Values of volume per atom, density and net spin moment per atom for crystals that contain cadmium

Calculations with PBEsol in GPAW gave volume per atom, density and net spin moment per atom for 6 crystals that contain cadmium. The table collects the results. The mean atomic mass is taken from the formula, not from the calculations.

```
crystal,structure,volume per atom (Å³),mean atomic mass (u),density (g/cm³),net moment per atom (μB)
TiCdH3F3,Pmmm,15.006,28,3.047,0.05
TiVCd3Cu3,P4mm,15.514,78,8.384,0.06
TiCd2,P6_3/mmc,19.180,91,7.870,0.46
MnCdTe2,P4/mmm,25.011,106,7.013,1.17
CdCuCl4,I-4,27.015,53,3.255,0.17
MnCd3As2I2,P3m1,31.720,99,5.208,0.62
```

The table shows a tendency. As the volume per atom grows, the net spin moment per atom mostly grows as well. One exception is CdCuCl4. Its volume per atom of 27.015 Å³ exceeds the 19.180 Å³ of TiCd2. Its net spin moment per atom, 0.17 μB, is nevertheless smaller than the 0.46 μB of TiCd2. At 31.720 Å³, MnCd3As2I2 has the largest volume per atom in the table. At the other end stands TiCdH3F3, with 15.006 Å³. The mean volume per atom is 16.567 Å³ for crystals that contain titanium. There are 3 of them. The remaining crystals average 27.915 Å³.